For 11 crystals of space group P1, the formation energy, band gap and mean nearest-neighbour distance were calculated with rev-vdW-DF2, using VASP 6.6.1. The results are collected in the following table.

| crystal | formation energy (eV/atom) | band gap (eV) | mean nearest-neighbour distance (Å) |
|---|---|---|---|
| HfW2MoSe8 | -0.668 | 0.00 | 2.56 |
| Sn8Se7S | -0.485 | 0.47 | 2.74 |
| Bi3Sb3Te3Se4S2 | -0.259 | 0.48 | 2.83 |
| AlIn3Se4 | -0.552 | 0.49 | 2.55 |
| Sn8Se5S3 | -0.512 | 0.55 | 2.70 |
| Ge5Sn3Se8 | -0.328 | 0.60 | 2.62 |
| Si2Sb2Te3S3 | -0.282 | 0.63 | 2.40 |
| GeSn3Se4S4 | -0.320 | 1.13 | 2.41 |
| Ge3SnSe4S4 | -0.308 | 1.17 | 2.32 |
| GeSnSe2S2 | -0.314 | 1.22 | 2.34 |
| P8Se11O | -0.150 | 1.56 | 2.23 |

Crystals with a larger band gap tended to have a smaller mean nearest-neighbour distance. One exception was Bi3Sb3Te3Se4S2: its band gap was larger than that of HfW2MoSe8 (0.48 eV against 0.00 eV), yet its mean nearest-neighbour distance, 2.83 Å, was larger than the 2.56 Å of HfW2MoSe8. The largest mean nearest-neighbour distance in the table was that of Bi3Sb3Te3Se4S2, 2.83 Å, and the smallest was that of P8Se11O, 2.23 Å.